The surface energy, mean nearest-neighbour distance and work function of films that contain silicon

Here the calculated surface energy, mean nearest-neighbour distance and work function are shown for 15 films that contain silicon. The values come from PBE calculations carried out in VASP.

```
crystal            crystal structure    film  surface energy (J/m²)  mean nearest-neighbour distance (Å)  work function (eV)
TiNiSi(100)                     Pnma   9.2 Å                    2.7                                2.380                4.70
CrMoSiGe(001)                   P2_1   9.7 Å                    2.2                                2.446                4.21
TiSi2(001)                      Fddd   6.4 Å                    1.9                                2.540                3.78
Zr2Pt2SiGe(11-20)                R3m   6.5 Å                    1.9                                2.574                4.01
WSi2(0001)                    P6_222  13.3 Å                    1.9                                2.512                4.27
ZrSi(001)                       Cmcm   5.7 Å                    1.8                                2.562                3.79
NiIrSiGe(100)                 Pmn2_1   7.1 Å                    1.7                                2.338                4.72
Ni2SiGe(010)                  Pmn2_1  10.7 Å                    1.6                                2.332                4.64
NiPdSi2(100)                  Pmn2_1  11.9 Å                    1.5                                2.324                4.64
TiCoNiSi6(100)                  I4mm   5.5 Å                    1.5                                2.347                4.62
PtSi(001)                       Pnma   9.0 Å                    1.4                                2.415                4.81
CoNiSi4(100)                    C2/m  18.7 Å                    1.2                                2.303                4.90
CaMnSi(100)                   P4/nmm   5.9 Å                    1.2                                2.564                3.16
TiSi(010)                       Cmmm   8.4 Å                    1.2                                2.633                3.60
PdPtSi2(010)                  P2_1/m   3.6 Å                    1.1                                2.432                4.96
```

Of the crystals in the table, TiNiSi(100) has the highest surface energy, at 2.7 J/m², and PdPtSi2(010) has the lowest, at 1.1 J/m². The values in the table do not show any clear tendency linking the work function with the surface energy. A similar work function does not mean a similar surface energy here. The work function is 4.70 eV for TiNiSi(100) and 4.64 eV for Ni2SiGe(010), while the surface energy is 2.7 J/m² and 1.6 J/m².